Mean nearest-neighbour distance, formation energy, band gap and effective electron mass of crystals of space group P2_1/c

The table lists mean nearest-neighbour distance, formation energy, band gap and effective electron mass for 6 crystals of space group P2_1/c, calculated with PBEsol in Quantum ESPRESSO.

\begin{tabular}{lrrrr}
\hline
crystal & mean nearest-neighbour distance (Å) & formation energy (eV/atom) & band gap (eV) & electron mass (mₑ) \\
\hline
FeAsS & 2.22 & -0.5940 & 0.8 & 2.81 \\
BaPTe3 & 2.64 & -0.6861 & 0.9 & 0.46 \\
NaAuCl4 & 2.38 & -0.8730 & 1.4 & 0.74 \\
BaPS3 & 2.26 & -1.2318 & 3.0 & 1.22 \\
NaBO2 & 1.59 & -2.2696 & 4.3 & 0.60 \\
LiYO2 & 1.99 & -3.0103 & 4.2 & 0.48 \\
\hline
\end{tabular}

Of all the entries, NaBO2 reaches the largest band gap and FeAsS the smallest, with 4.3 eV and 0.8 eV respectively. There is a general tendency for a higher formation energy to go with a smaller band gap. The tendency does not hold for NaBO2 and LiYO2. Although the formation energy of NaBO2 is higher (-2.2696 eV/atom compared with -3.0103 eV/atom), its band gap of 4.3 eV is larger than the 4.2 eV of LiYO2. With PBEsol, calculated band gaps tend to be smaller than measured values.